This table holds the net spin moment per atom, formation energy and volume per atom for 17 crystals of three elements. None of it is measured: the numbers were computed with PBE+U, using VASP. The mean atomic mass column is taken from the formula, not from any of the runs.

```
crystal	structure	net moment per atom (μB)	mean atomic mass (u)	formation energy (eV/atom)	volume per atom (Å³)
GdOF	Fddd	0.000	64.1	-4.12	15.6
LiV7O12	C2/m	0.000	27.8	-2.37	10.6
Na4V5O12	P-3	0.238	25.7	-2.34	11.3
Co3P2O8	P2_1/c	0.231	28.2	-2.18	12.7
Na3GdBr6	P2_1/c	0.700	70.6	-2.01	31.4
Rb4V2O5	P2_1/c	0.000	47.6	-1.94	20.1
Fe2MoO6	P4_2/mnm	0.000	33.7	-1.82	11.0
K8VO6	Cmc2_1	0.067	30.6	-1.69	21.5
Cs3MnO3	P2_1/c	0.000	71.7	-1.65	24.9
Fe2CoO4	spinel	1.000	33.5	-1.63	11.0
Co3Sn2O8	P2_1/c	0.692	41.7	-1.55	12.5
GdHgPt	Pnma	2.417	184.3	-0.80	22.6
GdVB4	Pbam	1.160	41.9	-0.65	10.2
EuNi9Si4	I4/mcm	0.500	56.6	-0.52	12.5
Eu2SnBi3	P6_3/mmc	2.405	174.9	-0.40	34.5
Eu9Mg5Ni4	P4/mmm	3.671	95.8	-0.03	28.8
Gd4ScRu24	I-43m	0.975	106.9	0.05	15.8
```

If you sort by volume per atom, you will see the mean atomic mass climb along with it for most of the crystals, though not for every one. Take K8VO6 (volume per atom 21.5 Å³, mean atomic mass 30.6 u) and EuNi9Si4 (volume per atom 12.5 Å³, mean atomic mass 56.6 u). The first has the larger volume per atom, but its mean atomic mass is lower, which goes against the trend. If we take only the 3 crystals that contain europium, the volume per atom averages 25.3 Å³. Over the remaining crystals it averages 16.5 Å³.